Calculated product of resistivity and mean free path, c-axis Drude plasma energy, mean nearest-neighbour distance and formation energy for crystals of space group I4/mmm

We calculated the product of resistivity and mean free path, c-axis Drude plasma energy, mean nearest-neighbour distance and formation energy of 13 crystals of space group I4/mmm with PBEsol. The runs were done in VASP. The table below collects the results.

| crystal | resistivity × mean free path (×10⁻¹⁶ Ω m²) | c-axis Drude plasma energy (eV) | mean nearest-neighbour distance (Å) | formation energy (eV/atom) |
|---|---|---|---|---|
| ZrCu2Si2 | 25.27 | 2.998 | 2.416 | -0.54 |
| Zr2VN3 | 8.10 | 3.303 | 2.148 | -1.63 |
| Zr2Zn | 9.55 | 3.932 | 2.886 | -0.18 |
| YNi2SiB2 | 12.77 | 4.630 | 2.123 | -0.21 |
| TiAl4Cu | 10.64 | 4.829 | 2.621 | -0.01 |
| Cu2PdH2 | 11.28 | 5.302 | 1.787 | 0.00 |
| LaCu2Ge2 | 14.90 | 5.329 | 2.594 | -0.60 |
| Al2Ni2Cu | 9.19 | 5.329 | 2.439 | -0.40 |
| YRu2Si2 | 12.78 | 5.580 | 2.515 | -0.93 |
| Al4Co | 9.75 | 5.806 | 2.569 | -0.24 |
| LaPd2Ge2 | 12.01 | 6.156 | 2.666 | -0.89 |
| LaC2 | 12.15 | 6.588 | 1.736 | -0.14 |
| Ta3Nb2 | 4.27 | 8.264 | 2.835 | 0.00 |

No systematic dependence of the c-axis Drude plasma energy on the formation energy appears in these data. Ta3Nb2 has the highest c-axis Drude plasma energy in the table, at 8.264 eV. ZrCu2Si2 has the lowest, at 2.998 eV.